**Calculated extinction coefficients at 589 nm of crystals of space group I-42m**

For 11 crystals of space group I-42m, the table gives the extinction coefficients at 589 nm as calculated with PBEsol in GPAW. Mean atomic masses are taken from the formulas, not from the calculations.

```
crystal     extinction coefficient at 589 nm  mean atomic mass (u)
ZnBeSn2As4                             1.473                  76.4
ZnIn2SnSb4                             1.645                 112.6
Mg2InAgS4                              0.237                  49.9
ZrZnAg2Se4                             0.741                  86.0
Cu2HgGeS4                              1.149                  66.1
GaInAg2S4                              0.514                  66.1
Zr3HfO8                                0.000                  48.3
ZnBePb2As4                             2.057                  98.6
GaInAu2S4                              0.814                  88.3
GaInCu2S4                              0.744                  55.0
Cu2HgGeTe4                             1.238                 113.8
```

A higher mean atomic mass mostly goes with a higher extinction coefficient at 589 nm. Against this tendency, ZrZnAg2Se4 has a higher mean atomic mass than Cu2HgGeS4 (86.0 u and 66.1 u) and still a lower extinction coefficient at 589 nm (0.741 and 1.149). GaInAu2S4 is a further exception: its mean atomic mass is higher than that of ZnBeSn2As4 (88.3 u vs. 76.4 u), yet its extinction coefficient at 589 nm is lower than that of ZnBeSn2As4 (0.814 vs. 1.473).